We consider 18 crystals that contain strontium. Their maximum atomic spin moment and band gap on the k-point mesh were calculated at the PBE+U level with VASP 6.6.1 and are listed in the table. Zero stands for any gap under 0.1 eV.

| crystal | structure | max. spin moment of an atom (μB) | gap on the k-point mesh (eV) |
|---|---|---|---|
| Ba3Sr2V4O15 | P-3m1 | 0.00 | 1.5 |
| KSr2V3O10 | P4/mmm | 0.00 | 0.3 |
| BaSr2V2O8 | R-3m | 0.00 | 3.8 |
| SrV3O8 | P2_1/m | 1.01 | 1.9 |
| Sr3NbV2O9 | P1 | 1.73 | 0.8 |
| Ba3SrNi2O6 | Cc | 1.74 | 2.8 |
| Sr4Ni9O17 | C2 | 2.02 | 0.0 |
| Ba3SrCo2O6 | Cc | 2.57 | 2.3 |
| Sr3CoPtO6 | Cc | 2.69 | 2.3 |
| Sr2VCrO6 | Fm-3m | 2.80 | 1.3 |
| SrV3MnO10 | P-1 | 2.87 | 1.0 |
| Sr2Ti4Cr2O13 | C2/m | 2.89 | 2.3 |
| SrMn3NiO8 | R-3m | 3.19 | 1.2 |
| Sr3Ti4Mn2O15 | C2/m | 3.27 | 0.0 |
| SrVFeF7 | C2 | 3.78 | 2.2 |
| Sr4Mn9O17 | C2 | 4.40 | 0.0 |
| SrMn3Ge4O12 | Im-3 | 4.63 | 0.6 |
| Sr2EuI6 | C2/c | 6.75 | 3.6 |

Sorting the crystals by maximum atomic spin moment does not bring any clear order into their band gaps on the k-point mesh. A similar maximum atomic spin moment does not imply a similar band gap on the k-point mesh, as Sr3NbV2O9 and Ba3SrNi2O6 show: 1.73 μB and 1.74 μB in maximum atomic spin moment, but 0.8 eV and 2.8 eV in band gap on the k-point mesh.